### Values of formation energy, maximum atomic spin moment and mean nearest-neighbour distance in crystals that contain hafnium

For 8 crystals that contain hafnium, we calculated the formation energy, maximum atomic spin moment and mean nearest-neighbour distance with PBEsol, using VASP. The results are collected in the table below. Unlike the calculated values, the mean atomic mass comes from the formula rather than from the calculations.

| crystal | formation energy (eV/atom) | mean atomic mass (u) | max. spin moment of an atom (μB) | mean nearest-neighbour distance (Å) |
|---|---|---|---|---|
| Hf4VN3 (P6_3/mmc) | −1.399 | 101 | 1.23 | 2.31 |
| HfCoWSi2 (I-4m2) | −0.350 | 95 | 0.73 | 2.45 |
| HfMn6Ge6 (P6/mmm) | −0.353 | 73 | 1.95 | 2.50 |
| Hf2VWO8 (C222) | −2.842 | 60 | 1.99 | 1.98 |
| ZrHf2Cr3N6 (Amm2) | −1.248 | 57 | 2.55 | 2.08 |
| HfMnO3 (R3c) | −2.680 | 56 | 4.41 | 2.05 |
| Hf2TiVO8 (Cmm2) | −3.162 | 49 | 0.92 | 1.95 |
| Zr2HfVO8 (C222) | −3.215 | 45 | 0.97 | 1.99 |

Crystals with a larger mean nearest-neighbour distance tend to have a higher formation energy as well, though not necessarily without exceptions. One exception is given by Hf4VN3 and ZrHf2Cr3N6: the mean nearest-neighbour distance is larger for Hf4VN3 (2.31 Å) than for ZrHf2Cr3N6 (2.08 Å), while the formation energy is lower for Hf4VN3 (−1.399 eV/atom) than for ZrHf2Cr3N6 (−1.248 eV/atom). The formation energy is highest for HfCoWSi2 (−0.350 eV/atom) and lowest for Zr2HfVO8 (−3.215 eV/atom).